We report the bulk modulus, Debye temperature and refractive index of 10 crystals of space group Pm-3m, calculated at the PBE level with Quantum ESPRESSO.

\begin{tabular}{lrrr}
\hline
crystal & bulk modulus (GPa) & elastic Debye temperature (K) & long-wavelength refractive index \\
\hline
CsNa3F4 & 31 & 284.3 & 1.43 \\
CsLi3F4 & 34 & 308.3 & 1.46 \\
BaSr3F8 & 61 & 330.4 & 1.50 \\
Na4HCl3 & 23 & 326.5 & 1.61 \\
K4H3Br & 14 & 246.8 & 1.63 \\
Cd3PbF8 & 86 & 249.9 & 1.75 \\
Rb8SeS3 & 15 & 152.8 & 1.80 \\
CdPb3F8 & 73 & 225.0 & 1.80 \\
Rb8Se3S & 14 & 142.0 & 1.82 \\
Na4HI3 & 15 & 176.5 & 1.82 \\
\hline
\end{tabular}

A higher refractive index is, for the most part, accompanied by a lower Debye temperature. BaSr3F8 and CsNa3F4 run counter to this tendency. The refractive index of BaSr3F8 (1.50) exceeds that of CsNa3F4 (1.43), whereas the Debye temperature of BaSr3F8 (330.4 K) is higher than that of CsNa3F4 (284.3 K). The mean refractive index is 1.59 for the 5 crystals that contain fluorine and 1.74 for all others.